For 11 crystals of three elements, the density, mean nearest-neighbour distance and formation energy given here were calculated with LDA, using SIESTA 5.4.2. The column giving the mean atomic mass follows from the formula and therefore carries no computational uncertainty.

```json
[
  {"crystal": "Si3Ge3N8 (Imm2)", "mean atomic mass (u)": 29.6, "density (g/cm³)": 5.442, "mean nearest-neighbour distance (Å)": 1.8517, "formation energy (eV/atom)": -0.9761},
  {"crystal": "ZrTi3S8 (P2/m)", "mean atomic mass (u)": 40.9, "density (g/cm³)": 3.719, "mean nearest-neighbour distance (Å)": 2.4158, "formation energy (eV/atom)": -1.6317},
  {"crystal": "MgZn7Si4 (P-43m)", "mean atomic mass (u)": 49.5, "density (g/cm³)": 5.030, "mean nearest-neighbour distance (Å)": 2.4963, "formation energy (eV/atom)": 0.1692},
  {"crystal": "LiGaGe (P6_3mc)", "mean atomic mass (u)": 49.8, "density (g/cm³)": 4.999, "mean nearest-neighbour distance (Å)": 2.5723, "formation energy (eV/atom)": -0.3283},
  {"crystal": "ZnCd3S4 (Cm)", "mean atomic mass (u)": 66.4, "density (g/cm³)": 4.854, "mean nearest-neighbour distance (Å)": 2.4061, "formation energy (eV/atom)": -0.7402},
  {"crystal": "Ga3AlAs4 (Cm)", "mean atomic mass (u)": 67.0, "density (g/cm³)": 4.942, "mean nearest-neighbour distance (Å)": 2.4415, "formation energy (eV/atom)": -0.3613},
  {"crystal": "In3As2P (C222_1)", "mean atomic mass (u)": 87.5, "density (g/cm³)": 5.397, "mean nearest-neighbour distance (Å)": 2.5721, "formation energy (eV/atom)": -0.2205},
  {"crystal": "V6Bi3Sb (R3m)", "mean atomic mass (u)": 105.4, "density (g/cm³)": 9.856, "mean nearest-neighbour distance (Å)": 2.6492, "formation energy (eV/atom)": 0.0986},
  {"crystal": "ZrTiTe4 (P2/m)", "mean atomic mass (u)": 108.2, "density (g/cm³)": 6.727, "mean nearest-neighbour distance (Å)": 2.7786, "formation energy (eV/atom)": -0.8146},
  {"crystal": "Ge3Sn4Pb (P3m1)", "mean atomic mass (u)": 112.5, "density (g/cm³)": 6.139, "mean nearest-neighbour distance (Å)": 2.6646, "formation energy (eV/atom)": 0.1075},
  {"crystal": "Re4Te7Se (P3m1)", "mean atomic mass (u)": 143.1, "density (g/cm³)": 9.896, "mean nearest-neighbour distance (Å)": 2.6616, "formation energy (eV/atom)": 0.2979}
]
```

Crystals with a higher density tend, on the whole, to have a larger mean nearest-neighbour distance as well. One departure from this pattern concerns Si3Ge3N8 and LiGaGe. The density of Si3Ge3N8 is higher (5.442 g/cm³ against 4.999 g/cm³), while its mean nearest-neighbour distance is smaller (1.8517 Å against 2.5723 Å). Of all entries, the density is highest for Re4Te7Se and lowest for ZrTi3S8, the values being 9.896 g/cm³ and 3.719 g/cm³ respectively.